The values in the following table, the density of states near the Fermi level and substitution energy of 8 point defects in crystals that contain nitrogen, were obtained from PBEsol calculations in VASP 6.6.1.

| crystal | crystal structure | defect | DOS within 0.4 eV of the Fermi level (states/eV per atom) | substitution energy (eV) |
|---|---|---|---|---|
| W2MoN3 | P-6m2 | B-doped, cell of 24 atoms | 0.5 | -1.04 |
| Hf2TiN3 | I4/mmm | Sn-doped, cell of 30 atoms | 0.4 | 6.56 |
| Ti2CrN3 | P-3m1 | W-doped, cell of 24 atoms | 0.5 | 0.83 |
| WMoN2 | Pmm2 | Nb-doped, cell of 32 atoms | 0.5 | -1.75 |
| Nb4N3 | I4/mmm | W-doped, cell of 35 atoms | 0.4 | 1.89 |
| Ti4CN | Cmmm | W-doped, cell of 24 atoms | 0.5 | 0.63 |
| Zr2N | P4_2/mnm | S-doped, cell of 24 atoms | 0.5 | 1.24 |
| ScTaN2 | P6_3/mmc | C-doped, cell of 32 atoms | 0.1 | 2.29 |

On the whole, the substitution energy is lower where the density of states near the Fermi level is higher, although the rule is not strict. One exception is Sn-doped Hf2TiN3, which has a higher density of states near the Fermi level than C-doped ScTaN2 (0.4 states/eV per atom against 0.1 states/eV per atom) but a higher substitution energy (6.56 eV against 2.29 eV). The substitution energy ranges from -1.75 eV for Nb-doped WMoN2 up to 6.56 eV for Sn-doped Hf2TiN3. If we separate the 3 crystals that contain titanium from the rest, their mean substitution energy is 2.67 eV, compared with 0.53 eV for the rest. We treat the defects as neutral, and their energies are taken relative to the pure elements with which atoms are exchanged.